## Table of computed elastic constant C33 and bulk modulus for crystals that contain silicon

The following table presents the elastic constant C33 and bulk modulus of 10 crystals that contain silicon, as calculated with PET-OMat-S using UPET.

```
crystal             C33 (GPa)  bulk modulus (GPa)
NbCoNiSi2 (I-4m2)       306.4              192.73
Mn2SiSn (P-6m2)         235.0              132.13
EuSiN2 (P3m1)           298.6              113.60
Ti3Pt3SiGe2 (P3m1)      264.5              158.95
Cr5AlSi4 (P4/mmm)       147.2              129.51
Si5Ge5Pb2 (P3m1)        105.5               56.04
Fe6Si3SnPb2 (P3m1)      210.9              108.84
Si7Ge4C3 (R3m)          238.9               95.47
TiNbSiC (R3m)           277.3              164.67
Si3GePbC5 (R3m)         406.7              162.63
```

As a rule, though with some deviations, the crystals whose elastic constant C33 is higher are also those whose bulk modulus is higher. A counterexample is provided by Si7Ge4C3 and Cr5AlSi4. With an elastic constant C33 of 238.9 GPa, Si7Ge4C3 exceeds the 147.2 GPa of Cr5AlSi4 in this respect, yet its bulk modulus is lower: 95.47 GPa, as opposed to 129.51 GPa for Cr5AlSi4. Of all the entries, NbCoNiSi2 shows the highest bulk modulus (192.73 GPa), while Si5Ge5Pb2 shows the lowest bulk modulus (56.04 GPa).